So what we're looking at is transverse speed of sound, elastic constant C12 and refractive index for 11 crystals of three elements, all calculated with PBE in VASP 6.6.1.

```
crystal,structure,transverse speed of sound (km/s),C12 (GPa),long-wavelength refractive index
NaAgCl2,P4/mmm,1.737,27.6,1.93
CsAu3O2,P-3m1,0.540,11.2,2.05
Mg3Se2S,I-4m2,2.467,26.5,2.11
Ba2ZrO4,I4/mmm,3.105,52.5,2.12
MgSiN2,P3m1,5.223,103.6,2.18
Ba4Se3O,Pm-3m,2.176,16.1,2.28
SiPbO3,cubic perovskite,3.601,164.8,2.44
ZrSi5C6,P31m,5.799,136.6,3.02
LiZnP,half-Heusler,3.760,33.0,3.16
TiSiC2,R3m,4.438,103.0,3.62
ZrCoP,half-Heusler,3.547,106.1,4.21
```

Now compare elastic constant C12 with transverse speed of sound: crystals with a higher elastic constant C12 mostly have a higher transverse speed of sound too. If you compare SiPbO3 with MgSiN2, it goes against the trend. SiPbO3 has the higher elastic constant C12 (164.8 GPa against 103.6 GPa), and still its transverse speed of sound (3.601 km/s) is lower than that of MgSiN2 (5.223 km/s). Likewise for ZrCoP and LiZnP: ZrCoP comes with the higher elastic constant C12 (106.1 GPa versus 33.0 GPa), and still the transverse speed of sound of ZrCoP is lower than that of LiZnP, 3.547 km/s as opposed to 3.760 km/s. For transverse speed of sound, the two ends are ZrSi5C6 at 5.799 km/s and CsAu3O2 at 0.540 km/s. The 4 crystals that contain silicon have a mean transverse speed of sound of 4.765 km/s, and the rest have one of 2.476 km/s.